**Density of states near the Fermi level and elastic constant C12 of crystals that contain silver**

This table lists the density of states near the Fermi level and elastic constant C12 of 13 crystals that contain silver. We calculate all values with PBE in GPAW 26.7.0.

```json
[
  {"crystal": "Zn2AgAu (Heusler)", "DOS within 0.2 eV of the Fermi level (states/eV per atom)": 0.2, "C12 (GPa)": 103},
  {"crystal": "ZnAg3 (Cu3Au type)", "DOS within 0.2 eV of the Fermi level (states/eV per atom)": 0.3, "C12 (GPa)": 82},
  {"crystal": "MgAg3 (Cu3Au type)", "DOS within 0.2 eV of the Fermi level (states/eV per atom)": 0.3, "C12 (GPa)": 69},
  {"crystal": "AgHg (CsCl type)", "DOS within 0.2 eV of the Fermi level (states/eV per atom)": 0.3, "C12 (GPa)": 61},
  {"crystal": "InAg3 (Cu3Au type)", "DOS within 0.2 eV of the Fermi level (states/eV per atom)": 0.3, "C12 (GPa)": 74},
  {"crystal": "LiGa2Ag (Heusler)", "DOS within 0.2 eV of the Fermi level (states/eV per atom)": 0.3, "C12 (GPa)": 56},
  {"crystal": "CdAg (WC type)", "DOS within 0.2 eV of the Fermi level (states/eV per atom)": 0.3, "C12 (GPa)": 60},
  {"crystal": "InAgSn (half-Heusler)", "DOS within 0.2 eV of the Fermi level (states/eV per atom)": 0.3, "C12 (GPa)": 44},
  {"crystal": "LiMg2Ag (Heusler)", "DOS within 0.2 eV of the Fermi level (states/eV per atom)": 0.3, "C12 (GPa)": 38},
  {"crystal": "CdAg2Ge (Heusler)", "DOS within 0.2 eV of the Fermi level (states/eV per atom)": 0.3, "C12 (GPa)": 75},
  {"crystal": "LuAg (CsCl type)", "DOS within 0.2 eV of the Fermi level (states/eV per atom)": 0.6, "C12 (GPa)": 60},
  {"crystal": "Ni2AgSn (Heusler)", "DOS within 0.2 eV of the Fermi level (states/eV per atom)": 0.6, "C12 (GPa)": 131},
  {"crystal": "Ti3Ag (Cu3Au type)", "DOS within 0.2 eV of the Fermi level (states/eV per atom)": 1.8, "C12 (GPa)": 100}
]
```

The table's highest elastic constant C12 belongs to Ni2AgSn (131 GPa), its lowest to LiMg2Ag (38 GPa). The elastic constant C12 varies without any clear dependence on the density of states near the Fermi level.